### Overview of lattice parameter a and Fermi velocity in crystals of space group R-3m that contain selenium

This table lists the lattice parameter a and Fermi velocity of 10 crystals of space group R-3m that contain selenium, as calculated with PBE in VASP.

```
crystal	a (Å)	mean Fermi velocity (×10⁵ m/s)
Eu2SeO	3.9023	1.33
ZnNiSe2	3.6324	4.94
Zn2TeSe	3.9042	5.86
HgSnSe2	4.1998	6.47
Ag2SeS	3.8053	6.59
Ag2PSe	3.8501	6.75
MnCuSe2	3.7126	6.78
HgAsSe2	3.9964	6.99
Ag2TeSe	4.0064	7.34
In2SeN	3.7062	9.30
```

Of all entries, In2SeN has the highest Fermi velocity, at 9.30 ×10⁵ m/s, and Eu2SeO the lowest, at 1.33 ×10⁵ m/s. For this set of crystals, Fermi velocity and lattice parameter a vary without any clear connection.